We calculated the elastic constant C44, longitudinal speed of sound and density of 12 crystals that contain platinum with PET-OMat-S, using UPET 0.3.1, and collected the results in the table.

| crystal | structure | C44 (GPa) | longitudinal speed of sound (km/s) | density (g/cm³) |
|---|---|---|---|---|
| PtSb | NiAs type | 18.2 | 3.5 | 12.3 |
| Al2Co5Pt | R-3m | 46.3 | 5.1 | 9.3 |
| Co3Pt2Si10 | I4/mmm | 49.8 | 5.6 | 6.7 |
| Pt2Sn3 | P6_3/mmc | 26.5 | 3.5 | 11.1 |
| Ni2PdPt | R3m | 68.6 | 4.8 | 13.0 |
| In2Pt | I4/mcm | 16.6 | 3.3 | 11.1 |
| ThPt2Ge2 | P4/nmm | 21.5 | 3.6 | 13.2 |
| TiCoPtMo | F-43m | 84.9 | 4.8 | 11.6 |
| Fe4Ni2PdPt | P4/mmm | 112.3 | 5.1 | 10.6 |
| Al6Co3PtRu2 | P4/mmm | 111.0 | 6.1 | 7.9 |
| Mn6PtOsN2 | P4/mmm | 75.2 | 4.7 | 10.7 |
| Al6Cu3PtRu2 | P4/mmm | 92.6 | 5.6 | 7.6 |

ThPt2Ge2 has the highest density, 13.2 g/cm³, and Co3Pt2Si10 the lowest, 6.7 g/cm³. In most cases a crystal with a higher density than another has a lower longitudinal speed of sound. Pt2Sn3 and Ni2PdPt break the rule: Ni2PdPt has a higher density (13.0 g/cm³ against 11.1 g/cm³) and still a higher longitudinal speed of sound (4.8 km/s against 3.5 km/s). ThPt2Ge2 and In2Pt also break the trend. Of the two, ThPt2Ge2 has the higher density, 13.2 g/cm³ compared with 11.1 g/cm³, yet its longitudinal speed of sound, 3.6 km/s, is higher than that of In2Pt, 3.3 km/s. Mean density: 8.3 g/cm³ for the 3 crystals that contain aluminium, 11.1 g/cm³ for all others. Ni2PdPt and ThPt2Ge2 have nearly the same density (13.0 g/cm³ and 13.2 g/cm³), but their longitudinal speed of sound differs clearly: 4.8 km/s against 3.6 km/s.